Gap between filled and empty levels and change in volume per atom of iron-doped crystals

The table below gives the gap between filled and empty levels and change in volume per atom of 19 iron-doped crystals, calculated with PBEsol in the unnamed code.

| crystal | crystal structure | defect | gap between filled and empty levels (eV) | change in volume (%) |
|---|---|---|---|---|
| GeO2 | P3_121 | Fe-doped, cell of 27 atoms | 0.76 | 1.70 |
| In2Si2O7 | C2/m | Fe-doped, cell of 44 atoms | 0.75 | 1.09 |
| HfO2 | P4_2/nmc | Fe-doped, cell of 48 atoms | 0.90 | 0.69 |
| AlIn3N4 | P-43m | Fe-doped, cell of 32 atoms | 0.00 | 0.60 |
| Ta2NiO6 | P4_2/mnm | Fe-doped, cell of 36 atoms | 0.00 | 0.53 |
| CoF2 | P4_2/mnm | Fe-doped, −1.6% biaxial strain in the (001) plane, cell of 24 atoms | 0.00 | 0.41 |
| LiO | P6_3/mmc | Fe-doped, cell of 72 atoms | 0.00 | 0.32 |
| Y2Si2O7 | P2_1/m | Fe-doped, cell of 44 atoms | 0.81 | 0.28 |
| SnSeO4 | Pnma | Fe-doped, cell of 24 atoms | 0.37 | 0.26 |
| SiC | P6_3mc | Fe-doped, cell of 48 atoms | 0.28 | 0.08 |
| Zn2SeS | P3m1 | Fe-doped, cell of 32 atoms | 0.00 | -0.23 |
| CaV2O5 | Pmmn | Fe-doped, cell of 32 atoms | 0.00 | -0.25 |
| HfTiPb2O6 | Pmm2 | Fe-doped, cell of 40 atoms | 0.95 | -0.56 |
| Mg2AlAgS4 | I-42m | Fe-doped, cell of 64 atoms | 0.10 | -0.64 |
| MgTe | wurtzite | Fe-doped, cell of 48 atoms | 0.00 | -0.84 |
| ScAl2N3 | P6_3mc | Fe-doped, cell of 36 atoms | 0.93 | -1.47 |
| SrSnO3 | Imma | Fe-doped, cell of 30 atoms | 0.00 | -2.38 |
| SnS2 | I4_1/amd | Fe-doped, cell of 24 atoms | 0.00 | -2.96 |
| Nb2O5 | C2/c | Fe-doped, cell of 28 atoms | 0.90 | -3.21 |

The change in volume per atom ranges from -3.21 % for Fe-doped Nb2O5 up to 1.70 % for Fe-doped GeO2. There is no evident trend linking the gap between filled and empty levels to the change in volume per atom across these entries. Averaged over the 3 crystals that contain tin, the change in volume per atom is -1.69 %. For the remaining crystals the average is -0.09 %.